For each of 8 crystals of space group P4/mmm that contain oxygen, the table records the longitudinal speed of sound, minimum optical phonon frequency, transverse speed of sound and density as calculated with CHGNet 0.3.0 in the chgnet package.

| crystal | longitudinal speed of sound (km/s) | min. optical phonon at Γ (cm⁻¹) | transverse speed of sound (km/s) | density (g/cm³) |
|---|---|---|---|---|
| CrMoO6 | 8.0 | −256.75 | 4.363 | 3.80 |
| SrFeCO2 | 5.5 | −730.28 | 3.131 | 5.14 |
| MoTeO6 | 7.9 | −158.44 | 4.498 | 4.67 |
| BaSrHf2O6 | 5.8 | 53.30 | 3.207 | 7.74 |
| Ba2BiSbO6 | 5.0 | −193.99 | 2.246 | 6.99 |
| CaCoCO2 | 6.9 | −350.19 | 3.328 | 4.48 |
| KZr2BiO6 | 6.1 | −200.47 | 3.030 | 6.03 |
| Sr3Zr2HfO9 | 6.6 | 20.40 | 3.427 | 5.82 |

There is a general tendency for the transverse speed of sound to be higher in crystals with a higher longitudinal speed of sound. Compared with MoTeO6, CrMoO6 has the higher longitudinal speed of sound (8.0 km/s against 7.9 km/s) and yet the lower transverse speed of sound (4.363 km/s against 4.498 km/s). The longitudinal speed of sound ranges from 5.0 km/s for Ba2BiSbO6 to 8.0 km/s for CrMoO6. An imaginary phonon frequency is listed here as a negative number. Its presence shows that the structure, as given, is not stable.